## Table of mean nearest-neighbour distance, work function and density of states near the Fermi level for films with (010) faces

The table below lists the mean nearest-neighbour distance, work function and density of states near the Fermi level of 11 films with (010) faces, all calculated with PBEsol in VASP.

```
crystal        crystal structure    film  mean nearest-neighbour distance (Å)  work function (eV)  DOS within 0.2 eV of the Fermi level (states/eV per atom)
Ti3MoN2(010)                Imm2   8.3 Å                                2.007                3.64                                                      0.851
Ta2MoCN2(010)               Amm2   9.1 Å                                2.018                4.45                                                      0.650
HfTiRuN3(010)               Imm2   4.1 Å                                2.028                3.74                                                      0.718
Ta3B4(010)                  Immm   8.2 Å                                2.029                4.67                                                      0.480
HfTi2CN2(010)               Imm2   4.3 Å                                2.088                2.78                                                      0.448
Si3Sn2C(010)                Imm2  17.7 Å                                2.223                4.43                                                      0.233
NiPdSi2(010)              P2_1/m   5.1 Å                                2.268                4.61                                                      0.372
WP2(010)                  Cmc2_1  16.7 Å                                2.272                4.96                                                      0.325
PdPtSi(010)                 C2/m   3.9 Å                                2.386                5.20                                                      0.479
Al3Ni2Cu(010)               Cmmm  12.3 Å                                2.463                4.67                                                      0.363
Al3Ag(010)                  R-3m   4.3 Å                                2.795                4.45                                                      0.423
```

The highest density of states near the Fermi level belongs to Ti3MoN2(010) (0.851 states/eV per atom), the lowest to Si3Sn2C(010) (0.233 states/eV per atom). On the whole, mean nearest-neighbour distance goes down as density of states near the Fermi level goes up: where the density of states near the Fermi level is higher, the mean nearest-neighbour distance tends to be smaller. Compare Al3Ag(010) and Si3Sn2C(010): Al3Ag(010) has a density of states near the Fermi level of 0.423 states/eV per atom and Si3Sn2C(010) one of 0.233 states/eV per atom, so Al3Ag(010) has the higher density of states near the Fermi level. Its mean nearest-neighbour distance is larger, though: 2.795 Å for Al3Ag(010), 2.223 Å for Si3Sn2C(010). A further exception: PdPtSi(010) has a higher density of states near the Fermi level than NiPdSi2(010) (0.479 states/eV per atom and 0.372 states/eV per atom), and still its mean nearest-neighbour distance of 2.386 Å is larger than the 2.268 Å of NiPdSi2(010). For the 4 crystals that contain nitrogen, the density of states near the Fermi level averages 0.667 states/eV per atom. The others average 0.382 states/eV per atom.